For 10 crystals of three elements, we collect here the density, minimum direct gap and mean nearest-neighbour distance as calculated with r2SCAN+D3(BJ) using VASP 6.6.1.

| crystal | structure | density (g/cm³) | minimum direct gap (eV) | mean nearest-neighbour distance (Å) |
|---|---|---|---|---|
| ZrNCl | R-3m | 4.521 | 2.459 | 2.336 |
| AlGeTe3 | P-31m | 5.388 | 1.498 | 2.590 |
| BeIBr | Ima2 | 3.853 | 5.023 | 2.268 |
| Ga4TeSe3 | P2/m | 5.129 | 1.077 | 2.467 |
| Bi4Te3S3 | R3m | 7.226 | 0.550 | 2.955 |
| GeAsSe | Pnna | 4.892 | 1.947 | 2.392 |
| HgCdTe2 | P3m1 | 6.772 | 0.217 | 2.826 |
| ZrHfSe4 | P2/m | 6.407 | 0.867 | 2.667 |
| LiZnP | half-Heusler | 3.791 | 2.340 | 2.449 |
| AgBiSe2 | R3m | 6.611 | 1.609 | 2.688 |

Looking down the table, the crystals with a larger minimum direct gap mostly show a smaller mean nearest-neighbour distance. Not every crystal follows this pattern. Compare AgBiSe2 and Ga4TeSe3, whose minimum direct gap values are 1.609 eV and 1.077 eV, respectively. Although the minimum direct gap of AgBiSe2 is larger, its mean nearest-neighbour distance (2.688 Å) is larger than that of Ga4TeSe3 (2.467 Å). Taken as a group, the 4 crystals that contain tellurium show a mean minimum direct gap of 0.836 eV. For the remaining crystals the mean is 2.374 eV. Of all entries, BeIBr shows the largest minimum direct gap, 5.023 eV, and HgCdTe2 the smallest, 0.217 eV.